## Elastic constant C44 and density of crystals of two elements, as calculated

Each row is one of 10 crystals of two elements, and the columns give the elastic constant C44 and density. The numbers are calculated, using r2SCAN+SOC as implemented in the unnamed plane-wave code.

| crystal | structure | C44 (GPa) | density (g/cm³) |
|---|---|---|---|
| TiPd3 | Cu3Au type | 118.16 | 10.33 |
| TiRu | CsCl type | 92.01 | 8.57 |
| InN | rock salt | 135.01 | 8.49 |
| AlRu | CsCl type | 135.19 | 8.02 |
| InSb | rock salt | 12.65 | 6.95 |
| InAs | rock salt | 22.87 | 6.87 |
| SnSe | rock salt | 19.81 | 6.04 |
| InP | rock salt | 34.50 | 5.85 |
| CdTe | wurtzite | 11.45 | 5.65 |
| CdS | wurtzite | 14.84 | 4.73 |

The elastic constant C44 is highest for AlRu (135.19 GPa) and lowest for CdTe (11.45 GPa). As a rough pattern, crystals with a higher elastic constant C44 also tend to have a higher density, though not every pair follows it. One pair that breaks the pattern is InP and InSb. The elastic constant C44 of InP is 34.50 GPa and that of InSb is 12.65 GPa, yet the density of InP, 5.85 g/cm³, is lower than the 6.95 g/cm³ of InSb.